The numbers below are calculated, not measured: density of states near the Fermi level, surface energy and work function for 7 films with (110) faces, obtained with PBE in SIESTA.

| crystal | crystal structure | film | DOS within 0.2 eV of the Fermi level (states/eV per atom) | surface energy (J/m²) | work function (eV) |
|---|---|---|---|---|---|
| LaMgHg2(110) | Heusler | 7.9 Å | 0.8 | 0.970 | 2.6 |
| Li2LuIn(110) | Heusler | 7.2 Å | 0.8 | 1.081 | 3.3 |
| LuH2(110) | fluorite | 3.5 Å | 0.3 | 1.213 | 2.1 |
| CdCu2(110) | I4/mmm | 6.5 Å | 0.4 | 1.220 | 4.2 |
| HfNbC2(110) | P4/mmm | 9.1 Å | 0.2 | 1.509 | 3.4 |
| NiPt(110) | P4/mmm | 15.4 Å | 1.5 | 2.303 | 5.0 |
| WMo6(110) | C2/m | 8.7 Å | 0.9 | 3.184 | 3.9 |

The largest work function in the table belongs to NiPt(110) (5.0 eV). The smallest belongs to LuH2(110) (2.1 eV). Looking down the columns, crystals with a larger work function usually also show a higher surface energy. For LaMgHg2(110) and LuH2(110), the work function is 2.6 eV and 2.1 eV, and the surface energy is 0.970 J/m² and 1.213 J/m². Here the crystal with the larger work function has the lower surface energy, against the tendency.